Maximum gap near the Fermi level and maximum atomic spin moment computed for point defects in crystals that contain carbon

For 10 point defects in crystals that contain carbon, the maximum gap near the Fermi level and maximum atomic spin moment were calculated at the PBE level using GPAW. The results are collected in the following table. These calculations start from structures relaxed with PBEsol.

| crystal | crystal structure | defect | max. gap near the Fermi level (eV) | max. spin moment of an atom (μB) |
|---|---|---|---|---|
| C | P6_3/mmc | C vacancy, cell of 47 atoms | 1.5 | 0.245 |
| Si2CO6 | C2 | 25% Sb | 3.0 | 0.205 |
| HfSiC2 | P3m1 | La-doped, cell of 48 atoms | 0.3 | 0.204 |
| GeSiC2 | P3m1 | H interstitial, cell of 37 atoms | 1.8 | 0.144 |
| Si4PbC5 | I-4 | C vacancy (4-fold site), cell of 29 atoms | 1.2 | 0.123 |
| CO2 | P4_12_12 | 25% B | 6.6 | 0.091 |
| TiSiC2 | P6_3mc | Sc-doped, cell of 32 atoms | 1.1 | 0.081 |
| ScInCS | P3m1 | In vacancy, cell of 35 atoms | 0.6 | 0.060 |
| LiC | Immm | Li vacancy, −1.2% biaxial strain in the (001) plane, cell of 31 atoms | 3.3 | 0.059 |
| VGaC2 | R3m | V-on-Ga antisite, cell of 28 atoms | 0.8 | 0.001 |

Reading down the maximum gap near the Fermi level column, the largest value is that of CO2 with 25% B, 6.6 eV, and the smallest value is that of La-doped HfSiC2, 0.3 eV. Within this set, the maximum gap near the Fermi level does not follow the maximum atomic spin moment in any clear way.